# Density of states near the Fermi level and mean nearest-neighbour distance for a set of films with (101) faces

The density of states near the Fermi level and mean nearest-neighbour distance of 13 films with (101) faces are given in the table below. None of these values is measured: each was calculated with PBEsol in VASP 6.6.1.

```
crystal         crystal structure                    film  DOS within 0.2 eV of the Fermi level (states/eV per atom)  mean nearest-neighbour distance (Å)
Zr2Fe(101)                 I4/mcm                   6.3 Å                                                        1.3                               2.4893
CuIr2(101)                 I4/mcm                   3.5 Å                                                        1.1                               2.4823
Ta2Be(101)                 I4/mcm                   7.5 Å                                                        1.0                               2.4442
FeNi(101)                  P4/mmm                   6.1 Å                                                        0.9                               2.4454
AlPt3(101)                 I4/mcm                   8.9 Å                                                        0.9                               2.6604
Zr2Au(101)                 I4/mmm                   9.4 Å                                                        0.9                               2.9320
Ta2Si(101)                 I4/mcm                   9.7 Å                                                        0.8                               2.5661
BaRh2As2(101)              I4/mmm                  11.5 Å                                                        0.5                               2.5682
BaCu2SbAs(101)                  –  8 Å, Sb at the surface                                                        0.5                               2.6061
CsMn2P2(101)               I4/mmm                   7.3 Å                                                        0.4                               2.4773
Cu3SO2(101)                     –   8 Å, S at the surface                                                        0.4                               1.9421
BaIr2P2(101)               I4/mmm                  11.3 Å                                                        0.4                               2.4904
Pt2Si(101)                 I4/mmm                  16.4 Å                                                        0.3                               2.4207
```

- The mean nearest-neighbour distance ranges from 1.9421 Å for Cu3SO2(101) up to 2.9320 Å for Zr2Au(101).
- For these crystals, the mean nearest-neighbour distance and the density of states near the Fermi level seem to vary independently of each other.
- Although the mean nearest-neighbour distance of Ta2Be(101) (2.4442 Å) is very close to that of Pt2Si(101) (2.4207 Å), the density of states near the Fermi level is quite different: 1.0 states/eV per atom against 0.3 states/eV per atom.